This entry collects calculated values of the Debye temperature, mean nearest-neighbour distance, elastic constant C13 and minimum optical phonon frequency for 20 crystals of space group P-6m2. All calculations were carried out in UPET 0.3.1 at the PET-OMAD-S level.

| crystal | elastic Debye temperature (K) | mean nearest-neighbour distance (Å) | C13 (GPa) | min. optical phonon at Γ (cm⁻¹) |
|---|---|---|---|---|
| TiNb2N3 | 736.1 | 2.18 | 143.29 | 155.3 |
| W2SiC | 486.9 | 2.29 | 195.68 | 149.2 |
| Ta3MoN4 | 563.0 | 2.20 | 189.38 | 142.7 |
| Zr3HfN4 | 585.8 | 2.26 | 115.32 | 103.9 |
| NiRh3 | 441.2 | 2.57 | 188.05 | 102.7 |
| NiPtRu2 | 389.4 | 2.57 | 184.10 | 101.5 |
| Zr2HfNbN4 | 573.6 | 2.23 | 147.08 | 99.2 |
| HfTi2NbN4 | 619.7 | 2.15 | 137.95 | 93.5 |
| Ru6WMo | 451.9 | 2.67 | 185.48 | 92.8 |
| Ag6RhIr | 269.3 | 2.80 | 96.56 | 80.2 |
| BaAgAs | 222.6 | 2.90 | 23.15 | 71.5 |
| Li6GaCu | 267.0 | 2.69 | 9.50 | 69.7 |
| ZrHfTiN3 | 588.8 | 2.20 | 120.07 | 63.6 |
| In2SbP3 | 253.2 | 2.76 | 50.69 | 58.5 |
| TiTaAg2 | 248.7 | 2.80 | 66.78 | 57.5 |
| Ta6AlSiC4 | 428.0 | 2.28 | 184.01 | 52.5 |
| Sn2SbI | 167.4 | 3.14 | 28.30 | 49.1 |
| Pt6RhIr | 244.6 | 2.71 | 207.13 | 48.6 |
| InCuAu2 | 162.7 | 2.73 | 107.01 | 48.3 |
| KSn2AsBr2 | 161.9 | 3.06 | 25.35 | 42.7 |

The mean nearest-neighbour distance and the Debye temperature tend to move in opposite directions: where the mean nearest-neighbour distance is larger, the Debye temperature is mostly lower. Ag6RhIr and Pt6RhIr illustrate that the relation is not strict: Ag6RhIr has the larger mean nearest-neighbour distance of the two (2.80 Å against 2.71 Å), yet the higher Debye temperature (269.3 K against 244.6 K). Of the crystals listed, 6 contain nitrogen. Their Debye temperature averages 611.2 K, while the remaining crystals average 299.6 K.